## Minimum direct gap, volume per atom and maximum zone-centre phonon frequency without LO shift of crystals that contain selenium

In this section we look at 7 crystals that contain selenium, whose minimum direct gap, volume per atom and maximum zone-centre phonon frequency without LO shift were calculated with r2SCAN in GPAW 26.7.0 and are given in the table below.

```
crystal            minimum direct gap (eV)  volume per atom (Å³)  max. phonon at Γ, no LO shift (cm⁻¹)
MgZnSe2 (R-3m)                       1.202                  19.7                                   274
Sc2BeP2Se (P-6m2)                    1.684                  22.3                                   922
Zn4Te2SeS (P-42m)                    1.490                  24.5                                   267
Cd3Se2S (I-4m2)                      1.141                  27.5                                   258
ZnPbSe2 (P6_3mc)                     1.624                  29.8                                   210
CaY2Se4 (spinel)                     2.577                  30.7                                   223
MgHgTeSe (R3m)                       0.741                  31.0                                   244
```

On the whole, crystals with a higher maximum zone-centre phonon frequency without LO shift tend to have a smaller volume per atom, although the trend is not without exceptions. MgHgTeSe is one case that doesn't fit. Its maximum zone-centre phonon frequency without LO shift of 244 cm⁻¹ is higher than the 210 cm⁻¹ of ZnPbSe2. Its volume per atom of 31.0 Å³ is larger than the 29.8 Å³ of ZnPbSe2. The volume per atom is largest for MgHgTeSe, where it reaches 31.0 Å³, and smallest for MgZnSe2, where it comes to 19.7 Å³.